We calculated the densities of states near the Fermi level for 8 crystals of three elements with PBE in VASP. The results are given in the table. The calculations started from structures that had been relaxed with PBE+D3(BJ). The mean atomic mass needed no calculation of the kind described above, since it followed from the formula alone.

| crystal | structure | mean atomic mass (u) | DOS within 0.2 eV of the Fermi level (states/eV per atom) |
|---|---|---|---|
| VBiTe4 | P-6m2 | 128.39 | 0.581 |
| MoSO | P4/nmm | 48.00 | 0.563 |
| VBiSe4 | P-6m2 | 95.97 | 0.561 |
| MoTeC | Cmc2_1 | 78.52 | 0.526 |
| AlB3Sb4 | P-6m2 | 68.31 | 0.323 |
| GaAuSe2 | P4/nmm | 106.16 | 0.268 |
| Al4Te3Se3 | P2/m | 72.76 | 0.175 |
| GePbAs2 | R3m | 107.42 | 0.156 |

Knowing the density of states near the Fermi level of a crystal in this set did not tell us much about its mean atomic mass. With a density of states near the Fermi level of 0.563 states/eV per atom, MoSO was close to VBiSe4 at 0.561 states/eV per atom. Their mean atomic masses, however, were clearly apart, at 48.00 u and 95.97 u. At one end of the range stood VBiTe4, with a density of states near the Fermi level of 0.581 states/eV per atom, the highest density of states near the Fermi level in the table. At the other end stood GePbAs2, with 0.156 states/eV per atom.